What follows is a table of 8 point defects in crystals that contain lithium together with their outward shift of the neighbours and maximum shift of a host atom. The values are not measured but calculated, using PET-OMat-S+D3(BJ) as implemented in UPET 0.3.1.

| crystal | crystal structure | defect | mean outward shift of neighbours (Å) | max. shift of a host atom (Å) |
|---|---|---|---|---|
| Li2IBr | P3m1 | Li vacancy (next to 3 Br and 1 I), cell of 35 atoms | −0.04 | 0.19 |
| LiCoO2 | R-3m | Co-on-Li antisite, +2% biaxial strain in the (0001) plane, cell of 28 atoms | −0.03 | 0.06 |
| LiMgAs | half-Heusler | Mg vacancy, cell of 23 atoms | −0.01 | 0.10 |
| LiNbS2 | P6_3/mmc | Li-on-Nb antisite, cell of 32 atoms | −0.01 | 0.09 |
| LiHgP | R3m | P vacancy, +3% biaxial strain in the (111) plane, cell of 23 atoms | 0.00 | 0.73 |
| BaLiGaF6 | P312 | F vacancy, cell of 26 atoms | 0.09 | 0.37 |
| Li2GeTeO6 | R3 | Ge vacancy, cell of 39 atoms | 0.10 | 0.40 |
| LiH2N | I-4 | Li vacancy (4-fold site), cell of 31 atoms | 0.12 | 0.38 |

The outward shift of the neighbours broadly follows the maximum shift of a host atom, so that crystals whose maximum shift of a host atom is larger tend to have an outward shift of the neighbours that is larger too. A departure from this tendency is seen for the Li vacancy in Li2IBr and the Li-on-Nb antisite in LiNbS2. Of the two, the Li vacancy in Li2IBr has the larger maximum shift of a host atom, 0.19 Å compared with 0.09 Å, whereas its outward shift of the neighbours, −0.04 Å, is smaller than the −0.01 Å of the Li-on-Nb antisite in LiNbS2. The largest maximum shift of a host atom in the table belongs to the P vacancy in LiHgP and the smallest to the Co-on-Li antisite in LiCoO2, the two values being 0.73 Å and 0.06 Å.